### Table of change in volume per atom and distance to the site's neighbours for point defects in crystals that contain germanium

This table covers 8 point defects in crystals that contain germanium. Their change in volume per atom and distance to the site's neighbours were obtained from calculations with GFN1-xTB in tblite 0.8.0.

| crystal | crystal structure | defect | change in volume (%) | mean distance to neighbours (Å) |
|---|---|---|---|---|
| Si4GeSn | P3m1 | Ga-doped, cell of 36 atoms | -0.496 | 2.4698 |
| Si3Ge | Cmcm | Al-doped, +2.4% biaxial strain in the (010) plane, cell of 32 atoms | 0.686 | 2.4839 |
| Si3Ge11 | R3m | P-doped, cell of 42 atoms | -0.030 | 2.5119 |
| Si4Ge7Sn | P3m1 | As-doped, cell of 36 atoms | 0.151 | 2.5541 |
| Ge5Sn7 | Pmm2 | 10% As | -0.175 | 2.5998 |
| Si7Ge3Sn2 | P3m1 | Sb-doped, cell of 36 atoms | -0.444 | 2.6199 |
| Si2Ge2Sn | R3m | As-doped, cell of 30 atoms | 0.511 | 2.6261 |
| Si2GeSn | R3m | 14.3% Sb, −2.4% biaxial strain in the (0001) plane | -0.054 | 2.7745 |

The change in volume per atom is largest for Al-doped Si3Ge, with 0.686 %, and smallest for Ga-doped Si4GeSn, with -0.496 %. The table shows no clear relation between the distance to the site's neighbours and the change in volume per atom. The distance to the site's neighbours hardly distinguishes Sb-doped Si7Ge3Sn2 from As-doped Si2Ge2Sn, at 2.6199 Å and 2.6261 Å, whereas the change in volume per atom differs clearly: -0.444 % against 0.511 %.